**The band gaps of crystals that contain magnesium, calculated**

The table gives band gaps for 14 crystals that contain magnesium, calculated with r2SCAN in Quantum ESPRESSO. Relaxation of the structures was done first, with LDA. Mean atomic mass is not a calculated result. It follows from the formula.

| crystal | band gap (eV) | mean atomic mass (u) |
|---|---|---|
| MgO (rock salt) | 5.90 | 20.2 |
| Mg5ZnO6 (P-3m1) | 4.51 | 23.6 |
| MgO (zinc blende) | 4.41 | 20.2 |
| MgS (zinc blende) | 4.24 | 28.2 |
| MgO (P6_3/mmc) | 4.16 | 20.2 |
| Mg3ZnO4 (P4/mmm) | 3.60 | 25.3 |
| MgZnO2 (R-3m) | 3.59 | 30.4 |
| MgO (Pm-3n) | 3.37 | 20.2 |
| MgZnO2 (Cmmm) | 2.64 | 30.4 |
| MgZnO2 (P4/mmm) | 2.54 | 30.4 |
| MgZnO2 (P3m1) | 2.41 | 30.4 |
| MgZn2O3 (P3m1) | 1.85 | 33.8 |
| MgBe2P2 (P-3m1) | 1.05 | 20.9 |
| MgZn2CdO4 (P4/mmm) | 0.76 | 41.4 |

Crystals with a higher mean atomic mass mostly have a smaller band gap. One exception: MgZnO2 (R-3m) has a higher mean atomic mass than MgBe2P2, 30.4 u against 20.9 u, but a larger band gap, 3.59 eV against 1.05 eV.